What follows is a table of 7 films that contain tin together with their band gap, electron affinity and mean nearest-neighbour distance, each value calculated with PBE in VASP.

| crystal | crystal structure | film | band gap (eV) | electron affinity (eV) | mean nearest-neighbour distance (Å) |
|---|---|---|---|---|---|
| HfSnO4(110) | C2/m | 11.3 Å | 2.4 | 4.8 | 2.03 |
| Sn3S2O4(100) | – | 7 Å, S at the surface | 0.3 | 5.8 | 2.15 |
| Mg2Sn2As3P(11-20) | – | 9 Å, P at the surface | 0.6 | 4.5 | 2.55 |
| SnSe(001) | rock salt | 6.0 Å | 0.7 | 3.4 | 2.73 |
| GeSn2Pb(11-20) | P3m1 | 4.6 Å | 0.2 | 4.1 | 2.74 |
| Sn3Te2Se(11-20) | P-3m1 | 4.5 Å | 1.0 | 3.7 | 2.88 |
| SnTe(110) | rock salt | 9.0 Å | 0.6 | 3.9 | 3.00 |

Among all entries, Sn3S2O4(100) shows the largest electron affinity and SnSe(001) the smallest electron affinity, with values of 5.8 eV and 3.4 eV respectively. For most pairs of crystals in the table, the one whose electron affinity is larger has the smaller mean nearest-neighbour distance. The tendency does not hold for SnTe(110) and SnSe(001). Here the crystal with the larger electron affinity is SnTe(110) (3.9 eV against 3.4 eV), but the mean nearest-neighbour distance of SnTe(110) (3.00 Å) is larger than that of SnSe(001) (2.73 Å).